Results for crystals of space group I4/mcm that contain lead: band gap, mean nearest-neighbour distance and density

For 6 crystals of space group I4/mcm that contain lead, band gap, mean nearest-neighbour distance and density were calculated with LDA in VASP 6.6.1. The table sums up what came out.

```
crystal	band gap (eV)	mean nearest-neighbour distance (Å)	density (g/cm³)
CsPbBr3	1.39	3.054	5.18
PbTiO3	1.38	2.087	8.56
CsPb2I5	1.85	3.237	6.60
CoPb2	0.00	2.787	13.39
CsPb2Br5	2.85	3.026	6.32
CsPb2Cl5	3.60	2.877	5.46
```

Sorting by density mostly sorts by band gap in reverse: crystals with a higher density generally show a smaller band gap. CsPb2Br5 and CsPbBr3 are a case where it does not hold. CsPb2Br5 has 6.32 g/cm³ for density and CsPbBr3 has 5.18 g/cm³, yet the band gap of CsPb2Br5 is larger, at 2.85 eV against 1.39 eV. In CsPb2Cl5 3.60 eV, CsPb2Br5 2.85 eV, CsPb2I5 1.85 eV, where only one element changes down a group, the band gap decreases step by step. For band gap, the range runs from 0.00 eV for CoPb2 up to 3.60 eV for CsPb2Cl5. Keep in mind that LDA tends to underestimate volumes a little, which makes densities a little too high.